For 12 crystals of space group R-3c that contain carbon we computed the volume per atom, lattice parameter c and density at the PET-OMat-S level in UPET. The results are given in the following table.

```
crystal  volume per atom (Å³)    c (Å)  density (g/cm³)
CaCO3                    12.7  17.2502              2.6
MgCO3                     9.6  15.1865              2.9
MnCO3                    10.8  15.9727              3.5
FeCO3                    10.2  15.6403              3.8
CoCO3                     9.7  15.2284              4.1
NiCO3                     9.3  14.9402              4.2
ZnCO3                     9.8  15.2877              4.2
CdCO3                    12.1  16.6673              4.7
Fe3C                     10.1  13.0269              7.4
Ni3C                      9.8  12.9698              8.0
Co3C                      9.6  13.0671              8.1
Pd3C                     13.4  14.3106             10.3
```

For the lattice parameter c, the range runs from 12.9698 Å for Ni3C up to 17.2502 Å for CaCO3. Broadly speaking, the crystals whose lattice parameter c is larger are the ones whose density is lower. The trend does not hold for CdCO3 and MgCO3. The lattice parameter c is 16.6673 Å for CdCO3 and 15.1865 Å for MgCO3, while the density is 4.7 g/cm³ for CdCO3, which is higher than the 2.9 g/cm³ of MgCO3. Among the 8 crystals that contain oxygen, the mean lattice parameter c comes to 15.7717 Å. The other crystals reach a mean of 13.3436 Å.